The values of effective hole mass, formation energy and density in this table are calculated, not measured. They come from PBEsol runs in GPAW 26.7.0 for 10 crystals of space group P4/mmm.

| crystal | hole mass (mₑ) | formation energy (eV/atom) | density (g/cm³) |
|---|---|---|---|
| CsRbSn2Cl6 | 0.1 | -1.476 | 3.3 |
| CsRbGe2Cl6 | 0.1 | -1.382 | 3.4 |
| Cs2LiGaCl6 | 1.5 | -1.647 | 3.6 |
| CsRbPb2Cl6 | 0.2 | -1.525 | 4.0 |
| Ca2ZrTiO6 | 1.4 | -3.161 | 4.2 |
| CsPbBrCl2 | 0.2 | -1.501 | 4.4 |
| Ca2TiSnO6 | 1.1 | -2.659 | 4.7 |
| ZrTiSn2O6 | 0.3 | -2.316 | 6.0 |
| ZrPbSeO2 | 0.2 | -1.875 | 7.3 |
| Lu2MgTiO6 | 1.2 | -2.904 | 7.8 |

Split the table into the 3 crystals that contain rubidium and the rest. The mean effective hole mass is 0.1 mₑ for the first group and 0.8 mₑ for the second. The effective hole mass tends to fall as the formation energy rises. Some crystals do not follow this. Compare Cs2LiGaCl6 with Ca2TiSnO6. The formation energy of Cs2LiGaCl6 is higher, at -1.647 eV/atom versus -2.659 eV/atom. Its effective hole mass, at 1.5 mₑ versus 1.1 mₑ, is larger all the same.